The table below collects the transverse speed of sound, Young's modulus and mean nearest-neighbour distance for 11 crystals that contain platinum. Every value comes from an EAM calculation carried out in LAMMPS.

```
crystal              transverse speed of sound (km/s)  Young's modulus (GPa)  mean nearest-neighbour distance (Å)
Fe2Co3Pt (P-3m1)                                  2.6                  215.6                                2.423
Fe9CoPdPt (Pm)                                    2.8                  210.2                                2.460
FeNi6Pt (Cmcm)                                    2.5                  193.0                                2.471
Fe2CoNi2Pt3 (Cmmm)                                1.8                  137.2                                2.545
Ni2PdPt2 (Imm2)                                   1.8                  143.2                                2.550
Fe6AgPt (P4/mmm)                                  1.7                   80.2                                2.573
Fe2Co3Ni2Pt7 (P4mm)                               1.9                  166.3                                2.604
AlAgPt2Mo12 (P2/m)                                3.2                  277.3                                2.605
CoPdPt (P3m1)                                     2.2                  191.7                                2.613
AlAgPt2W12 (P2/m)                                 2.8                  338.8                                2.631
AgPtMo2 (Pmm2)                                    1.6                   89.0                                2.788
```

There is no evident connection between the mean nearest-neighbour distance and the transverse speed of sound of the crystals listed here. Of all entries, AgPtMo2 has the largest mean nearest-neighbour distance, at 2.788 Å, while Fe2Co3Pt has the smallest mean nearest-neighbour distance, at 2.423 Å. AlAgPt2Mo12 and CoPdPt have nearly the same mean nearest-neighbour distance, 2.605 Å and 2.613 Å, but clearly different transverse speeds of sound, 3.2 km/s and 2.2 km/s.